**Crystals of space group P4mm that contain antimony: lattice parameter a and formation energy from calculation**

For 9 crystals of space group P4mm that contain antimony, the lattice parameter a and formation energy were computed with PBE in SIESTA 5.4.2, and the results appear in the table.

| crystal | a (Å) | formation energy (eV/atom) |
|---|---|---|
| Sn3Sb5 | 6.157 | 0.0167 |
| Ge3Sb5 | 5.890 | 0.1574 |
| Ca2Hg2SbAs | 5.607 | -0.5957 |
| Na2Ca2SbAs | 5.109 | -0.7533 |
| Ca2Li2SbAs | 5.039 | -0.6746 |
| SrHfSb2Te2 | 4.309 | -0.7671 |
| SrHfSb2Se2 | 4.174 | -0.9659 |
| MnCu3Sb2 | 4.060 | 0.1029 |
| FeCu3Sb2 | 3.988 | 0.1843 |

No crystal in the table exceeded the lattice parameter a of Sn3Sb5, which came to 6.157 Å, and none fell below the 3.988 Å of FeCu3Sb2. The lattice parameters a did not follow the formation energies in any evident way.